The band gaps of crystals of space group Pbam, calculated

For 13 crystals of space group Pbam, the table shows band gaps. These are results of PBE calculations run in GPAW 26.7.0. The structures used here were relaxed in advance at the PBEsol level. The column of mean atomic mass needs no calculation, only the formula. Some of these crystals exist only on paper. Calculations of this sort do not show whether they can all be made.

```
crystal,band gap (eV),mean atomic mass (u)
In4PbI6,1.51,129.8
K4PbI6,3.10,102.3
K4SnI6,2.60,94.2
Al2Ga2Bi2Se9,0.51,88.1
Ba2PbO4,1.30,78.0
Sr2PbO4,1.57,63.8
Ta2O5,3.00,63.1
Al2Ga2Bi2S9,1.25,60.0
Cd2SnO4,0.52,58.2
Al2Ga2Bi2O9,2.71,50.4
Al4Bi2O9,2.76,44.7
Ca2SnO4,2.96,37.6
Zn2SiO4,2.39,31.8
```

Of the crystals listed, K4PbI6 has the largest band gap (3.10 eV). The smallest belongs to Al2Ga2Bi2Se9 (0.51 eV). There is no clear relation between the band gap and the mean atomic mass in this table. Along Al2Ga2Bi2O9 2.71 eV, Al2Ga2Bi2S9 1.25 eV, Al2Ga2Bi2Se9 0.51 eV only one element changes, moving down its group. Each step lowers the band gap.